The following table covers 12 crystals that contain arsenic. Their degree of spin polarisation near the Fermi level and density of states near the Fermi level are not measured values but results of PBE calculations that I carried out with VASP 6.6.1.

| crystal | structure | degree of spin polarisation (%) | DOS within 0.2 eV of the Fermi level (states/eV per atom) |
|---|---|---|---|
| Mn2As | P-62m | 69.6 | 0.894 |
| MnCoAs2 | Pmn2_1 | 60.4 | 0.850 |
| SrCoNiAs2 | I-4m2 | 19.0 | 0.848 |
| AlFeAsN | P3m1 | 48.1 | 0.822 |
| NaMnAs | P4/nmm | 17.2 | 0.705 |
| Mn3FeAs4 | Pm | 46.9 | 0.642 |
| FeSbAsS | P4/nmm | 38.6 | 0.633 |
| Na2Mn2AsP | P4mm | 7.4 | 0.617 |
| MnRhBiAs | P3m1 | 8.0 | 0.576 |
| Ca3TiAs2C | P-6m2 | 11.3 | 0.564 |
| Fe2Cu2SbAs | P4mm | 0.4 | 0.473 |
| Li2TiCoAs2 | P-4m2 | 35.8 | 0.420 |

- The density of states near the Fermi level is highest for Mn2As and lowest for Li2TiCoAs2, with values of 0.894 states/eV per atom and 0.420 states/eV per atom.
- A higher degree of spin polarisation near the Fermi level usually goes together with a higher density of states near the Fermi level in this table.
- Li2TiCoAs2 does not fit this tendency: its degree of spin polarisation near the Fermi level is higher than that of Na2Mn2AsP (35.8 % against 7.4 %), yet its density of states near the Fermi level is lower (0.420 states/eV per atom against 0.617 states/eV per atom).
- Another case I found runs against the trend as well. For Mn3FeAs4 the degree of spin polarisation near the Fermi level is 46.9 % and for SrCoNiAs2 it is 19.0 %, so Mn3FeAs4 has the higher degree of spin polarisation near the Fermi level. Even so, the density of states near the Fermi level of Mn3FeAs4, 0.642 states/eV per atom, is lower than that of SrCoNiAs2, 0.848 states/eV per atom.

Whether each of these crystals can actually be made is not shown by such calculations. Some are known only on paper.